For this comparison I took 6 crystals of space group P2/m and calculated their densities of states near the Fermi level with optB88-vdW, using VASP. The atomic positions and cells had been relaxed with PBE before I ran these calculations. The mean atomic mass in the table follows from the formula alone, not from any calculation.

| crystal | mean atomic mass (u) | DOS within 0.2 eV of the Fermi level (states/eV per atom) |
|---|---|---|
| BaCaSi4 | 48.3 | 0.18 |
| Fe2NiAu | 91.8 | 0.88 |
| Fe2NiPt | 91.4 | 0.91 |
| FeCo3Ni4 | 58.4 | 1.13 |
| Co3Ni4Cu | 59.4 | 1.28 |
| Co3Ni4Ag | 64.9 | 1.33 |

In this table I find no clear connection between the density of states near the Fermi level and the mean atomic mass.